Below are 11 crystals with the half-Heusler structure with their density and volume per atom, as calculated using MACE with MACE-MPA-0. The column for mean atomic mass follows from each formula and is not an output of the calculations.

```
crystal,density (g/cm³),volume per atom (Å³),mean atomic mass (u)
TbMgPb,7.482,28.884,130.1
CeCuBi,8.964,25.479,137.5
CdAgSb,7.633,24.803,114.0
MnPtSb,10.109,20.356,123.9
MnPdSb,7.784,20.133,94.4
TaFeBi,13.772,17.916,148.6
LiMgP,1.924,17.903,20.7
MnNiSb,7.527,17.311,78.5
MnCoSb,7.757,16.813,78.5
NiSiAs,5.808,15.411,53.9
AlCoGe,5.935,14.786,52.8
```

At the top of the volume per atom range sits TbMgPb with 28.884 Å³. At the bottom is AlCoGe with 14.786 Å³. Where volume per atom is larger, mean atomic mass is usually higher too. Compare CdAgSb with TaFeBi. The volume per atom of CdAgSb is larger (24.803 Å³ against 17.916 Å³), yet its mean atomic mass (114.0 u) is lower than that of TaFeBi (148.6 u). Each step in MnNiSb 17.311 Å³, MnPdSb 20.133 Å³, MnPtSb 20.356 Å³ swaps one element for a heavier member of the same group, and each step raises the volume per atom.